The following table gathers calculated values of the longitudinal speed of sound and mean nearest-neighbour distance for 15 crystals of space group P3m1. All of them come from PET-OMAD-S calculations carried out in UPET.

```json
[
  {"crystal": "CsKSn2P2", "longitudinal speed of sound (km/s)": 3.4, "mean nearest-neighbour distance (Å)": 2.854},
  {"crystal": "GeSn2Se2S", "longitudinal speed of sound (km/s)": 3.5, "mean nearest-neighbour distance (Å)": 2.785},
  {"crystal": "Hg6Te3Se2S", "longitudinal speed of sound (km/s)": 2.8, "mean nearest-neighbour distance (Å)": 2.679},
  {"crystal": "Cd8TeSe3S4", "longitudinal speed of sound (km/s)": 3.7, "mean nearest-neighbour distance (Å)": 2.563},
  {"crystal": "Al3CuPt", "longitudinal speed of sound (km/s)": 5.3, "mean nearest-neighbour distance (Å)": 2.483},
  {"crystal": "NbVSi", "longitudinal speed of sound (km/s)": 5.7, "mean nearest-neighbour distance (Å)": 2.453},
  {"crystal": "MgZnCd2S4", "longitudinal speed of sound (km/s)": 4.6, "mean nearest-neighbour distance (Å)": 2.419},
  {"crystal": "Al6SbAs2P3", "longitudinal speed of sound (km/s)": 6.0, "mean nearest-neighbour distance (Å)": 2.414},
  {"crystal": "Zn2CdHgS4", "longitudinal speed of sound (km/s)": 4.2, "mean nearest-neighbour distance (Å)": 2.393},
  {"crystal": "Zn3CdSeS3", "longitudinal speed of sound (km/s)": 4.6, "mean nearest-neighbour distance (Å)": 2.367},
  {"crystal": "Zn3Be3Se5S", "longitudinal speed of sound (km/s)": 5.1, "mean nearest-neighbour distance (Å)": 2.279},
  {"crystal": "Ga3SbPN", "longitudinal speed of sound (km/s)": 4.5, "mean nearest-neighbour distance (Å)": 2.212},
  {"crystal": "HfWMoC3", "longitudinal speed of sound (km/s)": 6.2, "mean nearest-neighbour distance (Å)": 2.194},
  {"crystal": "TiNb2Mo3N6", "longitudinal speed of sound (km/s)": 8.3, "mean nearest-neighbour distance (Å)": 2.160},
  {"crystal": "GaInB2N4", "longitudinal speed of sound (km/s)": 7.4, "mean nearest-neighbour distance (Å)": 1.699}
]
```

Of the crystals in the table, CsKSn2P2 has the largest mean nearest-neighbour distance, at 2.854 Å, and GaInB2N4 the smallest, at 1.699 Å. On the whole, the mean nearest-neighbour distance is smaller in crystals whose longitudinal speed of sound is higher, although not in every case. One exception is NbVSi: its longitudinal speed of sound of 5.7 km/s is higher than that of Ga3SbPN (4.5 km/s), but its mean nearest-neighbour distance, 2.453 Å, is larger than the 2.212 Å of Ga3SbPN.